Results for crystals that contain aluminium, minimum optical phonon frequency and mean nearest-neighbour distance

Below are minimum optical phonon frequency and mean nearest-neighbour distance for 12 crystals that contain aluminium. Every value comes from MACE-MPA-0 calculations done in MACE.

| crystal | min. optical phonon at Γ (cm⁻¹) | mean nearest-neighbour distance (Å) |
|---|---|---|
| ZnAlAuO4 (R3m) | -225 | 1.9813 |
| La2YAlO6 (P-6m2) | -187 | 2.1269 |
| Ti3Al (Cu3Au type) | 203 | 2.8648 |
| Al3Ga2AsP4 (R3m) | 56 | 2.3855 |
| Ti2NbAl9 (C2/m) | 143 | 2.6649 |
| NaMgAlO3 (C2/c) | -136 | 1.9065 |
| Al2Ga2Sb3P (R3m) | 42 | 2.5671 |
| Al3InSb2P2 (Pm) | 49 | 2.4905 |
| AlCoCu (Pmmm) | -107 | 2.4001 |
| SrHfAl2O6 (R32) | -227 | 1.9738 |
| LiAlGe (half-Heusler) | 258 | 2.5954 |
| AlIn2TlSbAs3 (Cm) | 30 | 2.6227 |

Looking down the mean nearest-neighbour distance column, the values run from 1.9065 Å for NaMgAlO3 to 2.8648 Å for Ti3Al. There is a general tendency for a higher minimum optical phonon frequency to come with a larger mean nearest-neighbour distance. An exception is Al3Ga2AsP4 against AlIn2TlSbAs3. Its minimum optical phonon frequency is higher (56 cm⁻¹ against 30 cm⁻¹), yet its mean nearest-neighbour distance is smaller (2.3855 Å against 2.6227 Å). Imaginary frequencies are written as negative numbers in the phonon table. Any one of them shows that the structure is unstable in this form.